Given: the lattice parameter c, band gap and volume per atom of 11 crystals of space group I-4m2 that contain phosphorus, as calculated with r2SCAN+D3(BJ) in GPAW.

```
crystal     c (Å)  band gap (eV)  volume per atom (Å³)
AlGa2P3    16.347          1.934                  20.3
Al2GaP3    16.350          1.921                  20.3
Al3As2P    16.754          1.796                  21.8
AlGa2As2P  16.749          1.796                  21.8
Al2InAs2P  17.186          1.703                  23.4
Ga3As2P    16.751          1.469                  21.8
Al2BAs2P   16.327          1.091                  18.8
Ga2TlP3    17.019          1.019                  22.3
Ga3SbP2    16.978          0.922                  22.7
In3As2P    17.999          0.464                  27.0
In2TlP3    17.730          0.437                  25.9
```

Crystals with a larger volume per atom mostly have a larger lattice parameter c. Ga3SbP2 and Ga2TlP3 go against it. Although the volume per atom of Ga3SbP2 (22.7 Å³) is larger than that of Ga2TlP3 (22.3 Å³), its lattice parameter c (16.978 Å) is smaller than the 17.019 Å of Ga2TlP3. Such calculations leave open whether every crystal here can be made. Some exist only on paper.